Using VASP, the work function and density of states near the Fermi level of the 6 films that contain titanium collected in this table were computed with BLYP. Before these calculations, the structures had been relaxed with PBE.

| crystal | crystal structure | film | work function (eV) | DOS within 0.2 eV of the Fermi level (states/eV per atom) |
|---|---|---|---|---|
| TiWSi2(010) | P-6m2 | 7.4 Å | 3.63 | 0.8 |
| Ti2SiGe(110) | P2/m | 9.1 Å | 4.16 | 0.8 |
| Ti2N(001) | I4_1/amd | 8.9 Å | 3.24 | 0.6 |
| TiSi2(001) | Fddd | 10.7 Å | 3.36 | 0.6 |
| TiCu(101) | P4/nmm | 8.3 Å | 3.95 | 1.1 |
| TiS(11-20) | WC type | 9.8 Å | 3.44 | 0.8 |

Crystals with a larger work function tend to have a higher density of states near the Fermi level as well. An exception is Ti2SiGe(110): its work function (4.16 eV) is larger than that of TiCu(101) (3.95 eV), yet its density of states near the Fermi level, 0.8 states/eV per atom, is lower than that of TiCu(101) (1.1 states/eV per atom). Among these crystals, Ti2SiGe(110) has the largest work function, 4.16 eV, and Ti2N(001) the smallest work function, 3.24 eV.